**A table of point defects in crystals that contain silicon with their maximum atomic spin moment and maximum gap near the Fermi level**

We calculated the maximum atomic spin moment and maximum gap near the Fermi level for 9 point defects in crystals that contain silicon with SCAN in VASP 6.6.1. The results are given in the table. The structures used here had first been relaxed with a different method, PBEsol.

<table>
<tr><th>crystal</th><th>crystal structure</th><th>defect</th><th>max. spin moment of an atom (μB)</th><th>max. gap near the Fermi level (eV)</th></tr>
<tr><td>Si3Ge3N8</td><td>R3</td><td>Si vacancy, cell of 27 atoms</td><td>0.567</td><td>1.74</td></tr>
<tr><td>Si2GeN4</td><td>Cc</td><td>Bi-doped, cell of 28 atoms</td><td>0.199</td><td>1.57</td></tr>
<tr><td>Si3GeO8</td><td>C2/m</td><td>Si vacancy (site 1 of 2), cell of 35 atoms</td><td>0.420</td><td>4.19</td></tr>
<tr><td>Y2Si2O7</td><td>C2/m</td><td>Y interstitial, cell of 34 atoms</td><td>0.177</td><td>4.30</td></tr>
<tr><td>SiO2</td><td>C2</td><td>As-doped, cell of 36 atoms</td><td>0.394</td><td>2.50</td></tr>
<tr><td>Si3Ge2SnN8</td><td>Pm</td><td>N vacancy (site 1 of 8), cell of 27 atoms</td><td>0.232</td><td>0.92</td></tr>
<tr><td>Si3N4</td><td>I-43d</td><td>Ge-doped, cell of 28 atoms</td><td>0.312</td><td>2.23</td></tr>
<tr><td>SiGeSn2O8</td><td>I-4</td><td>Sn vacancy (8-fold site), cell of 23 atoms</td><td>0.533</td><td>1.40</td></tr>
<tr><td>Si7SnC8</td><td>R3m</td><td>12.5% N</td><td>0.214</td><td>0.61</td></tr>
</table>

In this table, the maximum atomic spin moment and the maximum gap near the Fermi level showed no clear relation to each other. In this set, the maximum atomic spin moment ranged from 0.177 μB for the Y interstitial in Y2Si2O7 to 0.567 μB for the Si vacancy in Si3Ge3N8.